**Longitudinal speed of sound and Debye temperature of crystals that contain copper: calculated values**

The table below gives the longitudinal speed of sound and Debye temperature of 16 crystals that contain copper, calculated with PET-OMat-S in UPET.

\begin{tabular}{lrr}
\hline
crystal & longitudinal speed of sound (km/s) & elastic Debye temperature (K) \\
\hline
AlCoCu (Pmmm) & 5.8 & 430.4 \\
Ti2CoCu (P4mm) & 5.7 & 417.4 \\
CoNi2Cu2 (I4/mmm) & 5.5 & 415.0 \\
Al3Cu12Sn (P-6m2) & 4.9 & 347.2 \\
MnCoCu5Pd (Pmm2) & 4.8 & 345.1 \\
CdCu3O4 (P3m1) & 4.7 & 208.3 \\
NaCuS (P4/nmm) & 4.7 & 333.8 \\
NiCuAg (P3m1) & 4.6 & 319.6 \\
AlCu2Ir (R3m) & 4.5 & 256.2 \\
CoCuAg (P3m1) & 4.5 & 305.1 \\
TiTaCu2 (Pmmm) & 4.4 & 271.9 \\
InCuSe2 (I-42d) & 3.8 & 218.9 \\
InCuSe2 (Ima2) & 3.8 & 217.2 \\
NiCuTe2 (R-3m) & 3.7 & 220.1 \\
In6CoCu2Ag3 (P2/m) & 3.5 & 197.1 \\
Cd2Cu3AgI8 (C2) & 2.2 & 122.5 \\
\hline
\end{tabular}

There is a general tendency for the Debye temperature to be higher where the longitudinal speed of sound is higher. For CdCu3O4 and TiTaCu2 the tendency is reversed. The longitudinal speed of sound is 4.7 km/s for CdCu3O4 and 4.4 km/s for TiTaCu2, while the Debye temperature is 208.3 K and 271.9 K, so that the Debye temperature of CdCu3O4 is lower despite its higher longitudinal speed of sound. The mean longitudinal speed of sound is 3.7 km/s for the 4 crystals that contain silver, against 4.7 km/s for the rest. The calculations do not establish that all of these crystals can be made. Some of them have so far been described only on paper.